The table below gives the calculated volume per atom and Fermi velocity of 6 crystals that contain tantalum, obtained with vdW-DF3-opt1 in Quantum ESPRESSO.

| crystal | volume per atom (Å³) | mean Fermi velocity (×10⁵ m/s) |
|---|---|---|
| TaAlNi2 (Heusler) | 13.065 | 3.6 |
| Ta2V (I4/mmm) | 16.156 | 4.0 |
| TaPd (R-3m) | 16.173 | 5.0 |
| TaPd (P4/nmm) | 16.277 | 4.4 |
| TaPd (CsCl type) | 16.446 | 4.0 |
| Ta3In (P4/mmm) | 18.533 | 3.6 |

At the top end, Ta3In reaches a volume per atom of 18.533 Å³, and at the bottom end TaAlNi2 has 13.065 Å³. Knowing the Fermi velocity of a crystal here says little about its volume per atom.